### Crystals that contain titanium, with mean nearest-neighbour distance, Young's modulus and formation energy

Listed: mean nearest-neighbour distance, Young's modulus and formation energy of 10 crystals that contain titanium, computed with PET-MAD-S 1.6 in UPET 0.3.1. The mean atomic mass is not a calculated result. It follows from the formula.

| crystal | mean nearest-neighbour distance (Å) | Young's modulus (GPa) | formation energy (eV/atom) | mean atomic mass (u) |
|---|---|---|---|---|
| Ti5C2N3 (C2/m) | 2.127 | 425.20 | -1.6586 | 30.5 |
| Ti2VCN2 (Imm2) | 2.090 | 385.16 | -1.4748 | 31.1 |
| TiNbAl4 (Amm2) | 2.717 | 190.07 | -0.4447 | 41.5 |
| HfTi2VSi8 (Cm) | 2.477 | 238.52 | -0.4761 | 45.8 |
| Zr2TiNbN4 (Cmmm) | 2.210 | 315.74 | -1.7223 | 47.4 |
| TiNbSi2 (R-3m) | 2.533 | 140.96 | -0.3918 | 49.2 |
| TiV (Pmmn) | 2.571 | 114.83 | 0.1385 | 49.4 |
| Ti3Al4Mo3 (Amm2) | 2.534 | 255.42 | -0.2646 | 53.9 |
| Hf3Ti2NbN6 (Amm2) | 2.162 | 325.51 | -1.8158 | 67.3 |
| Hf3TiMo2N6 (P-62m) | 2.182 | 444.08 | -1.4009 | 71.6 |

A larger mean nearest-neighbour distance mostly goes with a lower Young's modulus here. Against this trend, the Young's modulus of Hf3TiMo2N6 (444.08 GPa) is higher than that of Ti2VCN2 (385.16 GPa), even though the mean nearest-neighbour distance of Hf3TiMo2N6 (2.182 Å) is larger than that of Ti2VCN2 (2.090 Å). The Young's modulus ranges from 114.83 GPa for TiV to 444.08 GPa for Hf3TiMo2N6. Averaged over the 5 crystals that contain nitrogen, the Young's modulus is 379.14 GPa. Over the remaining crystals it is 187.96 GPa.